Calculated minimum direct gap and density of crystals that contain oxygen

This entry gives the calculated minimum direct gap and density for 12 crystals that contain oxygen, obtained with SCAN+rVV10 in VASP.

```
crystal         structure  minimum direct gap (eV)  density (g/cm³)
HfO2               Pca2_1                     5.13           10.759
SrHfO3             I4/mcm                     4.66            7.782
KTaO3    cubic perovskite                     3.19            7.067
AlAgO2               R-3m                     3.21            6.375
Cu2O                Pn-3m                     0.81            6.246
ZrO2             P4_2/nmc                     4.68            6.091
ZnO              wurtzite                     1.14            5.758
V2O5               P2_1/m                     2.05            3.912
ScVO4            I4_1/amd                     2.99            3.790
LiScO2           I4_1/amd                     4.49            3.471
HfSiO4              F-43m                     5.21            3.318
Al2CO               I-42d                     2.70            3.075
```

Knowing the minimum direct gap of a crystal here says little about its density. The minimum direct gap hardly differs between HfO2 and HfSiO4, at 5.13 eV and 5.21 eV, while the density differs clearly, at 10.759 g/cm³ and 3.318 g/cm³.